Calculated gap between filled and empty levels and maximum atomic spin moment for point defects in crystals that contain rubidium

This table covers 8 point defects in crystals that contain rubidium. It gives their gap between filled and empty levels and maximum atomic spin moment, calculated with PBEsol. The program was Quantum ESPRESSO.

| crystal | crystal structure | defect | gap between filled and empty levels (eV) | max. spin moment of an atom (μB) |
|---|---|---|---|---|
| RbMgBO3 | P6_3/mmc | Si-doped, cell of 36 atoms | 1.20 | 0.1 |
| Rb2Al2As2O7 | Imm2 | 7.14% N | 0.69 | 0.6 |
| RbSbF6 | R-3 | F vacancy, cell of 23 atoms | 0.68 | 0.1 |
| RbYSO | Pmm2 | P-doped, cell of 32 atoms | 0.58 | 0.4 |
| CsRbAg4I6 | Amm2 | 8.33% Te | 0.26 | 0.3 |
| RbPb2I5 | I4/mcm | 10% Se | 0.22 | 0.6 |
| Rb2KFeF6 | Fm-3m | Ba-doped, cell of 40 atoms | 0.00 | 3.8 |
| Rb4GeS4 | P-43m | Ge vacancy, cell of 35 atoms | 0.00 | 0.6 |

As a rule, the gap between filled and empty levels is smaller where the maximum atomic spin moment is larger. The rule is not strict. Not every pair fits. For Rb2Al2As2O7 with 7.14% N the maximum atomic spin moment is 0.6 μB and the gap between filled and empty levels is 0.69 eV. For CsRbAg4I6 with 8.33% Te they are 0.3 μB and 0.26 eV. The gap between filled and empty levels of Rb2Al2As2O7 with 7.14% N is larger, although its maximum atomic spin moment is larger. The mean gap between filled and empty levels is 0.82 eV for the 3 crystals that contain oxygen, and 0.23 eV for the rest.